Calculations with PBEsol in the unnamed code gave the formation energy and lattice parameter a listed here for 8 crystals of space group Pmmm that contain boron. No calculation is needed for the mean atomic mass, which follows from the formula.

\begin{tabular}{lrrr}
\hline
crystal & mean atomic mass (u) & formation energy (eV/atom) & a (Å) \\
\hline
MgAl3B8 & 15.98 & -0.12 & 3.27 \\
VMnB4 & 24.85 & -0.54 & 2.95 \\
MnCrB4 & 25.03 & -0.34 & 2.88 \\
NbMnB4 & 31.85 & -0.50 & 3.05 \\
MnMoB4 & 32.35 & -0.31 & 3.02 \\
WMoB8 & 36.63 & -0.19 & 2.95 \\
VWB4 & 46.34 & -0.48 & 3.02 \\
TaMnB4 & 46.52 & -0.48 & 3.04 \\
\hline
\end{tabular}

- The lattice parameter a is largest for MgAl3B8 (3.27 Å) and smallest for MnCrB4 (2.88 Å).
- The formation energy and the lattice parameter a show no clear relation in this table.
- Going down the group, the lattice parameter a does not move in one direction: VMnB4 2.95 Å, NbMnB4 3.05 Å, TaMnB4 3.04 Å.